Here are density and elastic constant C12 for 6 crystals that contain copper. All values come from PET-MAD-S 1.6+D3(BJ) calculations run in UPET.

| crystal | structure | density (g/cm³) | C12 (GPa) |
|---|---|---|---|
| CuBiSbCl | P3m1 | 6.1 | 23.9 |
| GaCu2BSe4 | I-4 | 5.7 | 60.8 |
| Cu2AgPSe4 | I-42m | 5.7 | 60.7 |
| GaCuSe2 | I-42d | 5.6 | 55.8 |
| In3CuP2Te2 | P-4m2 | 5.5 | 28.9 |
| K5CuS3 | P-62m | 2.1 | 27.9 |

- The elastic constant C12 of GaCu2BSe4 is highest in the table at 60.8 GPa, while that of CuBiSbCl is lowest at 23.9 GPa.
- Elastic constant C12 and density look unrelated in this set, at least as far as we can tell from the table.
- Splitting the table: the 3 crystals that contain selenium average 59.1 GPa in elastic constant C12, the rest 26.9 GPa.